**Crystals of space group I4mm that contain oxygen with their calculated band gaps**

This table gives calculated band gaps for 11 crystals of space group I4mm that contain oxygen. The method is LAK, and the calculations were done in VASP 6.6.1. Before these calculations, the structures had been relaxed with r2SCAN. The mean atomic mass is taken from the formula of each crystal. It is not a result of the calculations.

```
crystal,mean atomic mass (u),band gap (eV)
CeCuPbO4,67.84,0.00
HfWO5,63.19,2.04
ZrHfN2O,62.75,2.40
HfGeN2O,59.03,0.79
TaSbO5,54.67,2.47
WSnO5,54.65,2.55
HfTiN2O,54.07,1.62
W3MoO12,52.47,0.79
WMoO5,51.40,0.00
ZrMoO5,38.17,1.34
Mg2ZrTiO6,28.37,3.49
```

Crystals that contain molybdenum, 3 in all, average 0.71 eV in band gap, against 1.92 eV for the rest. The band gap does not follow the mean atomic mass in any consistent way here.

These results say nothing about whether each crystal can actually be made. Some are known only from calculations.